# Electron affinity and minimum direct gap of films that contain mercury, calculated values

I computed the electron affinity and minimum direct gap for 7 films that contain mercury with PBE, using CP2K 2026.2, and collect the results in the following table. I took the crystal structures from earlier relaxations with PBEsol.

```
crystal           crystal structure    film  electron affinity (eV)  minimum direct gap (eV)
HgS(110)                zinc blende  16.6 Å                   5.190                      0.3
MgZn3Hg2O6(100)                  C2  15.2 Å                   5.339                      0.5
Cd5HgTe3Se3(010)                 Cm  20.0 Å                   4.589                      0.6
BaSrHgAs2(11-20)               P3m1   6.9 Å                   2.905                      1.0
HgSe(10-10)                  P3_121   9.8 Å                   4.538                      1.1
HgCdTe2(11-20)                 P3m1   6.9 Å                   3.711                      1.5
Cd4HgSe4S(11-20)                R3m   4.3 Å                   3.685                      1.9
```

The minimum direct gap is largest for Cd4HgSe4S(11-20), with 1.9 eV, and smallest for HgS(110), with 0.3 eV. In most cases, the crystal with the larger electron affinity has the smaller minimum direct gap. I note an exception in HgCdTe2(11-20) and BaSrHgAs2(11-20): HgCdTe2(11-20) has the larger electron affinity (3.711 eV, against 2.905 eV for BaSrHgAs2(11-20)), while its minimum direct gap of 1.5 eV is larger than the 1.0 eV of BaSrHgAs2(11-20). Of the crystals in the table, 3 contain cadmium. Their mean minimum direct gap is 1.3 eV, against 0.7 eV for the remaining ones.